Calculated with PET-OMAD-S in UPET 0.3.1, the estimated Vickers hardness, bulk modulus and density of 8 crystals of two elements are listed here.

```
crystal  structure  estimated Vickers hardness (GPa)  bulk modulus (GPa)  density (g/cm³)
Si7Ge          R3m                              7.42                  85            2.751
Si3Ge         P2/m                              7.22                  82            3.160
Si7Ge3        Imm2                              7.14                  81            3.323
Si5Sn         P2/m                              6.22                  76            3.259
Si3Ge5       P-43m                              6.73                  72            4.305
SiGe7         P3m1                              6.34                  68            4.979
Si5Sn3       P-43m                              4.69                  64            4.126
SiSn          Pmma                              3.78                  58            4.574
```

The bulk modulus is highest for Si7Ge and lowest for SiSn. Crystals with a higher estimated Vickers hardness mostly have a higher bulk modulus as well. Si3Ge5 and Si5Sn go against this tendency. The estimated Vickers hardness of Si3Ge5 is 6.73 GPa and that of Si5Sn is 6.22 GPa, but the bulk modulus of Si3Ge5, 72 GPa, is lower than that of Si5Sn, 76 GPa. Mean bulk modulus: 66 GPa for the 3 crystals that contain tin, 78 GPa for the others.